Crystals of space group Cmc2_1 and their calculated density, mean nearest-neighbour distance and band gap

Calculations with PBE in GPAW give the density, mean nearest-neighbour distance and band gap listed below for 16 crystals of space group Cmc2_1. The mean atomic masses are obtained from the formulas, not from the calculations.

| crystal | density (g/cm³) | mean nearest-neighbour distance (Å) | mean atomic mass (u) | band gap (eV) |
|---|---|---|---|---|
| AlB2N3 | 3.42 | 1.616 | 15.1 | 4.1 |
| CuGe2N3 | 5.95 | 1.897 | 41.8 | 0.0 |
| Al2InN3 | 4.79 | 1.953 | 35.1 | 2.2 |
| La2Ti2O7 | 5.63 | 1.983 | 44.1 | 3.0 |
| TaTlO4 | 8.69 | 2.043 | 74.9 | 0.9 |
| CaMgF4 | 2.99 | 2.047 | 23.4 | 6.6 |
| ScIn2N3 | 5.67 | 2.129 | 52.8 | 1.5 |
| WP2 | 9.11 | 2.282 | 81.9 | 0.0 |
| Si5Ge | 2.61 | 2.372 | 35.5 | 0.4 |
| Cs2PbO3 | 6.11 | 2.436 | 86.8 | 1.5 |
| Al2InAs3 | 4.30 | 2.510 | 65.6 | 1.0 |
| TaMo3As4 | 9.47 | 2.552 | 96.1 | 0.0 |
| PdPt2Se3 | 10.51 | 2.570 | 122.2 | 0.0 |
| HfSiTe4 | 6.47 | 2.705 | 119.5 | 0.5 |
| HfGeTe4 | 6.69 | 2.755 | 126.9 | 0.4 |
| PdPt2Te3 | 10.99 | 2.785 | 146.6 | 0.0 |

Crystals with a larger band gap tend to have a lower density. One exception concerns La2Ti2O7 and Si5Ge. The band gap is larger for La2Ti2O7 (3.0 eV) than for Si5Ge (0.4 eV), while the density of La2Ti2O7, at 5.63 g/cm³, is higher than that of Si5Ge, at 2.61 g/cm³. It should be noted that PBE tends to overestimate volumes slightly, which makes the densities slightly too low.